The values in the table below are the band gap, mean nearest-neighbour distance and density of 12 crystals that contain potassium, calculated with PBEsol using GPAW 26.7.0. The mean atomic mass in the table is not a result of the calculations but follows directly from the formula.

<table>
<tr><th>crystal</th><th>structure</th><th>mean atomic mass (u)</th><th>band gap (eV)</th><th>mean nearest-neighbour distance (Å)</th><th>density (g/cm³)</th></tr>
<tr><td>K2PtS2</td><td>Immm</td><td>67.48</td><td>1.1</td><td>2.7043</td><td>4.765</td></tr>
<tr><td>K2ZnCdAs2</td><td>P-6m2</td><td>67.64</td><td>0.0</td><td>2.8592</td><td>4.055</td></tr>
<tr><td>CsKSnF6</td><td>P3m1</td><td>44.97</td><td>5.5</td><td>2.1952</td><td>4.266</td></tr>
<tr><td>K2CuP</td><td>Cmcm</td><td>43.18</td><td>1.1</td><td>2.7632</td><td>2.825</td></tr>
<tr><td>KNaMn2Fe2As4</td><td>Cmm2</td><td>58.33</td><td>0.0</td><td>2.5274</td><td>5.294</td></tr>
<tr><td>CsK3Ag4O4</td><td>Imm2</td><td>62.14</td><td>1.5</td><td>2.2580</td><td>4.499</td></tr>
<tr><td>K4BeAs2</td><td>R-3m</td><td>45.04</td><td>0.9</td><td>2.7990</td><td>2.236</td></tr>
<tr><td>Rb2KAsCl6</td><td>Fm-3m</td><td>49.77</td><td>3.4</td><td>2.7828</td><td>2.661</td></tr>
<tr><td>K4Au6S5</td><td>P31m</td><td>99.90</td><td>2.0</td><td>2.5594</td><td>6.032</td></tr>
<tr><td>KLaTi2O6</td><td>I-42m</td><td>36.97</td><td>2.0</td><td>2.0808</td><td>5.223</td></tr>
<tr><td>KTiPBr2</td><td>P-6m2</td><td>55.55</td><td>0.0</td><td>2.6208</td><td>3.333</td></tr>
<tr><td>KCl</td><td>CsCl type</td><td>37.27</td><td>5.0</td><td>3.2302</td><td>2.386</td></tr>
</table>

The highest density belongs to K4Au6S5 and the lowest density belongs to K4BeAs2, with values of 6.032 g/cm³ and 2.236 g/cm³. The density and the mean nearest-neighbour distance broadly run against each other here, so that a higher density usually comes with a smaller mean nearest-neighbour distance. K4Au6S5 and CsKSnF6 go against the trend. With a density of 6.032 g/cm³, K4Au6S5 lies above CsKSnF6 at 4.266 g/cm³, while its mean nearest-neighbour distance is larger, at 2.5594 Å against 2.1952 Å.

It is worth remembering that some of these crystals exist only on paper, and calculations of this kind don't show whether all of them can be made.